Table of crystals that contain tellurium with band gaps

What follows is a table of 12 crystals that contain tellurium. The band gaps in it were calculated at the PBE level with GPAW. Before these calculations, the structures had been relaxed with a different method, PBEsol. The mean atomic mass column needs no calculation at all, since the formula fixes it.

| crystal | structure | band gap (eV) | mean atomic mass (u) |
|---|---|---|---|
| Cd3HgTe4 | P3m1 | 0.2 | 131.0 |
| CoPb2TeSe2 | P3m1 | 0.0 | 126.5 |
| Bi2TeO2 | I4/mmm | 0.0 | 115.5 |
| Cd4Te3Se | Pm | 0.6 | 113.9 |
| PdTeSe | P3m1 | 0.0 | 104.3 |
| In2TeS | Pmn2_1 | 0.3 | 97.3 |
| Mg3Zn2CdTe6 | P31m | 1.4 | 90.1 |
| Sb2As2Te3S3 | Cm | 0.5 | 87.2 |
| Zn2BeTe3 | Imm2 | 2.0 | 87.1 |
| Li3TaTe2Se2 | F-43m | 2.1 | 76.9 |
| ZnAl2Te2Se2 | C2 | 1.5 | 76.1 |
| Y3CuTeSeS3 | P-6 | 1.7 | 70.3 |

Although Sb2As2Te3S3 and Zn2BeTe3 nearly match in mean atomic mass (87.2 u, 87.1 u), their band gap values of 0.5 eV and 2.0 eV are clearly apart. There is a general tendency for the band gap to be smaller when the mean atomic mass is higher, but it is a tendency, not a strict rule.

Compare Cd3HgTe4 with Bi2TeO2. Although Cd3HgTe4 has the higher mean atomic mass, 131.0 u against 115.5 u, its band gap of 0.2 eV is larger than that of Bi2TeO2, 0.0 eV. Cd4Te3Se and In2TeS are also an exception. The mean atomic mass of Cd4Te3Se (113.9 u) is higher than that of In2TeS (97.3 u), and still the band gap of Cd4Te3Se (0.6 eV) is larger than the 0.3 eV of In2TeS. If you take the 3 entries that contain zinc, their band gap averages 1.6 eV. For the others the average is 0.6 eV.